For 7 films that contain oxygen I calculated the minimum direct gap, electron affinity and ionisation energy with HSE06@PBE, using GPAW 26.7.0, and collected the results below. The crystal structures were relaxed with r2SCAN beforehand.

```
crystal,crystal structure,film,minimum direct gap (eV),electron affinity (eV),ionisation energy (eV)
GeO2(100),rutile,6.6 Å,4.2,5.7,9.8
GeSnO4(010),Cmmm,6.6 Å,3.0,6.1,9.0
CsReO4(001),I4_1/amd,14.7 Å,5.9,2.6,8.5
GaInO3(11-20),R3c,10.5 Å,2.9,5.3,8.2
NaSbO3(11-20),R-3,5.3 Å,4.1,4.0,8.1
Li2GeO3(100),Cmc2_1,9.7 Å,5.7,1.8,7.5
Ta2O5(010),Pmmn,13.0 Å,3.9,3.9,6.8
```

The ionisation energy runs from 6.8 eV for Ta2O5(010) up to 9.8 eV for GeO2(100). On the whole, ionisation energy goes up with electron affinity: where the electron affinity is larger, the ionisation energy tends to be higher too. NaSbO3(11-20) and CsReO4(001) go against this. NaSbO3(11-20) has the larger electron affinity of the two (4.0 eV against 2.6 eV), yet its ionisation energy is lower: 8.1 eV against 8.5 eV. For the 3 crystals that contain germanium, the ionisation energy averages 8.8 eV. The others average 7.9 eV.